**The density and mean nearest-neighbour distance of crystals of space group P4/mmm that contain oxygen**

This table gives the density and mean nearest-neighbour distance of 9 crystals of space group P4/mmm that contain oxygen. The figures were calculated, using PET-MAD-S 1.6 within UPET. We include the mean atomic mass for comparison, but it is derived from the formula rather than from the calculations.

```
crystal     mean atomic mass (u)  density (g/cm³)  mean nearest-neighbour distance (Å)
La2AlRuO6                     50              7.2                               2.0610
Sr2CaTi3O9                    34              4.7                               2.0974
Li4SO                         13              1.8                               2.1719
KHf2InO6                      61              7.4                               2.1882
BaSrTa2O6                     68              8.5                               2.1868
HfPbSO2                       90              8.6                               2.3314
HfNbPb2O6                     78              9.5                               2.1998
Sr2NbSnO6                     48              6.0                               2.1893
Ba2Zr3PbO9                    60              6.8                               2.2612
```

There is a tendency, rather than a strict rule, for a larger mean nearest-neighbour distance to accompany a higher mean atomic mass. One case running against this is Li4SO, whose mean nearest-neighbour distance (2.1719 Å) exceeds that of La2AlRuO6 (2.0610 Å) while its mean atomic mass (13 u) is lower than that of La2AlRuO6 (50 u). The mean nearest-neighbour distance ranges from 2.0610 Å for La2AlRuO6 up to 2.3314 Å for HfPbSO2.